Here 6 crystals of the CdI2 type that contain silicon are compared by their density, Drude plasma energy, lattice parameter c and c-axis product of resistivity and mean free path, each value calculated with PBEsol as implemented in the unnamed plane-wave code.

| crystal | density (g/cm³) | Drude plasma energy (eV) | c (Å) | c-axis product of resistivity and mean free path (×10⁻¹⁶ Ω m²) |
|---|---|---|---|---|
| Ta2Si | 12.58 | 4.6 | 5.49 | 18.954 |
| Nb2Si | 6.87 | 5.5 | 5.35 | 13.348 |
| BaSi2 | 4.38 | 4.1 | 5.20 | 25.638 |
| SrSi2 | 3.50 | 3.5 | 5.02 | 39.853 |
| CdSi2 | 4.86 | 6.7 | 4.85 | 12.916 |
| CaSi2 | 2.55 | 3.4 | 4.83 | 46.852 |

Of all entries, CaSi2 shows the largest c-axis product of resistivity and mean free path (46.852 ×10⁻¹⁶ Ω m²), while CdSi2 shows the smallest (12.916 ×10⁻¹⁶ Ω m²). If the rows are ranked by Drude plasma energy and then by c-axis product of resistivity and mean free path, one ranking is the exact reverse of the other. Consider the series CaSi2 46.852 ×10⁻¹⁶ Ω m², SrSi2 39.853 ×10⁻¹⁶ Ω m², BaSi2 25.638 ×10⁻¹⁶ Ω m². One element is replaced by the next heavier member of its group each time, and each step lowers the c-axis product of resistivity and mean free path.